### Crystals that contain aluminium: calculated minimum optical phonon frequency and elastic constant C12

For 11 crystals that contain aluminium we calculated the minimum optical phonon frequency and elastic constant C12 with PET-OMAD-S, using UPET. The results are collected in the table below.

| crystal | structure | min. optical phonon at Γ (cm⁻¹) | C12 (GPa) |
|---|---|---|---|
| AlGePbH | P3m1 | 17.31 | 91 |
| Sc3Al2GaN6 | R3 | 133.13 | 118 |
| ZrAlNi2 | Heusler | 100.71 | 126 |
| AlInSe3 | P6_3/mmc | -81.06 | 71 |
| AlWN | P4/nmm | 86.38 | 176 |
| Al5Hg | P-6m2 | 14.81 | 90 |
| Ti5AlSb2 | I4/mcm | 78.11 | 87 |
| AlInTe3 | R-3 | 39.47 | 45 |
| HfAlAu | half-Heusler | 162.18 | 101 |
| Al2GaBN4 | P3m1 | 128.14 | 194 |
| VAlFe2 | Heusler | 243.26 | 137 |

The highest elastic constant C12 in the table belongs to Al2GaBN4, and the lowest elastic constant C12 belongs to AlInTe3. The table shows a positive tendency between elastic constant C12 and minimum optical phonon frequency. A higher elastic constant C12 mostly comes with a higher minimum optical phonon frequency. When AlWN and HfAlAu are compared, the tendency is reversed: AlWN has the higher elastic constant C12, 176 GPa against 101 GPa, yet its minimum optical phonon frequency is lower, 86.38 cm⁻¹ against 162.18 cm⁻¹. A second exception is AlGePbH, which has a higher elastic constant C12 than Ti5AlSb2 (91 GPa against 87 GPa), yet its minimum optical phonon frequency is lower than that of Ti5AlSb2 (17.31 cm⁻¹ against 78.11 cm⁻¹). Group the rows into the 3 crystals that contain nitrogen and the rest. The first group has a mean elastic constant C12 of 163 GPa, the second a mean of 94 GPa.

The phonon frequencies are listed in the table. Where a value is negative, the frequency is in fact imaginary, and the structure is not stable in the form shown.